We report the transverse speed of sound, lattice parameter a, elastic constant C11 and elastic constant C44 of 9 crystals with the hcp structure, calculated at the PET-OMat-S level with UPET.

| crystal | transverse speed of sound (km/s) | a (Å) | C11 (GPa) | C44 (GPa) |
|---|---|---|---|---|
| Ir | 2.36 | 2.7509 | 562.07 | 73 |
| Ru | 3.81 | 2.7231 | 537.42 | 156 |
| Pt | 1.19 | 2.7927 | 285.24 | 26 |
| Be | 8.16 | 2.2562 | 270.13 | 143 |
| Hf | 2.10 | 3.1985 | 181.14 | 53 |
| Al | 2.24 | 2.8227 | 121.69 | 5 |
| Mg | 3.32 | 3.1846 | 59.51 | 19 |
| Gd | 1.64 | 3.6208 | 58.96 | 20 |
| Tl | 0.48 | 3.6119 | 30.39 | 2 |

The elastic constant C11 and the lattice parameter a broadly move in opposite directions: where the former is higher, the latter is usually smaller. Comparing Ir with Be illustrates a departure from the trend. With an elastic constant C11 of 562.07 GPa against 270.13 GPa, Ir might be expected to follow the pattern, yet its lattice parameter a of 2.7509 Å is larger than the 2.2562 Å found for Be.